# Results for point defects in crystals that contain zinc: distance to the site's neighbours and substitution energy

For 12 point defects in crystals that contain zinc, the distance to the site's neighbours and substitution energy were calculated with PBEsol using VASP, and the table gives the results.

```
crystal     crystal structure                                                                defect  mean distance to neighbours (Å)  substitution energy (eV)
CdZnS2                    R3m                                            Ga-doped, cell of 28 atoms                           2.4295                     1.203
ZnGaPS                    R3m                                            Se-doped, cell of 28 atoms                           2.4471                     0.315
MgZnAg6                P4/mmm                                            Al-doped, cell of 32 atoms                           2.8438                     0.246
MgZnCd2S4                P3m1                                            Sb-doped, cell of 32 atoms                           2.7285                     2.688
MgZnO2                     P2                                            In-doped, cell of 32 atoms                           2.2009                     1.792
ZnSnP2                  I-42d                                            Nb-doped, cell of 32 atoms                           2.4114                     0.801
LaZnPt2              P6_3/mmc                                            In-doped, cell of 24 atoms                           2.7197                     0.409
LaZn                CsCl type                                            In-doped, cell of 32 atoms                           3.2972                    -0.411
Cs6ZnSnS6                  Cm                                            Cl-doped, cell of 28 atoms                           2.8354                    -0.163
Zn6TeSe3S2               P3m1                                             P-doped, cell of 36 atoms                           2.2877                     1.578
ZnCdSe2                P6_3mc  Br-doped, −1.5% biaxial strain in the (0001) plane, cell of 32 atoms                           2.7271                     0.970
MgZnCd2O4                P3m1                                            Li-doped, cell of 32 atoms                           2.0526                     3.247
```

The largest distance to the site's neighbours in the table belongs to In-doped LaZn, at 3.2972 Å, and the smallest to Li-doped MgZnCd2O4, at 2.0526 Å. In most pairs, the crystal with the higher substitution energy has the smaller distance to the site's neighbours. Compare Sb-doped MgZnCd2S4 with Nb-doped ZnSnP2: the substitution energy is 2.688 eV against 0.801 eV, while the distance to the site's neighbours is 2.7285 Å against 2.4114 Å, so Sb-doped MgZnCd2S4 has the larger distance to the site's neighbours despite the higher substitution energy. The energies describe neutral defects, with atoms exchanged with the pure elements.